What follows is a set of 11 films with (001) faces that contain oxygen, with the minimum direct gap and mean nearest-neighbour distance of each worked out by calculation with PBEsol in VASP.

```
crystal,crystal structure,film,minimum direct gap (eV),mean nearest-neighbour distance (Å)
MgSnO3(001),C2/m,6.0 Å,2.29,1.9783
TiSiO4(001),P2_1,4.8 Å,1.00,1.6497
SiGeN2O(001),P2_1,19.2 Å,3.03,1.6999
HfGeO4(001),I4_1/a,10.4 Å,3.92,1.8321
SrO(001),–,"13 Å, Sr at the surface",2.57,2.5070
LiAlO2(001),P4_12_12,9.4 Å,3.81,1.7675
Na2SO4(001),Fddd,12.3 Å,4.90,1.7286
TiO2(001),I4_1/amd,14.3 Å,1.77,1.9295
HfO2(001),rutile,6.4 Å,4.22,1.9391
ZrTiO4(001),C2/m,13.0 Å,3.30,1.9026
CaO(001),rock salt,9.6 Å,2.99,2.3379
```

Of all the crystals here, SrO(001) has the largest mean nearest-neighbour distance, at 2.5070 Å, and TiSiO4(001) the smallest mean nearest-neighbour distance, at 1.6497 Å. Knowing the minimum direct gap of a crystal in this table tells one little about its mean nearest-neighbour distance. With a minimum direct gap of 3.03 eV, SiGeN2O(001) nearly matches CaO(001) at 2.99 eV, yet the two part company on mean nearest-neighbour distance, with 1.6999 Å and 2.3379 Å.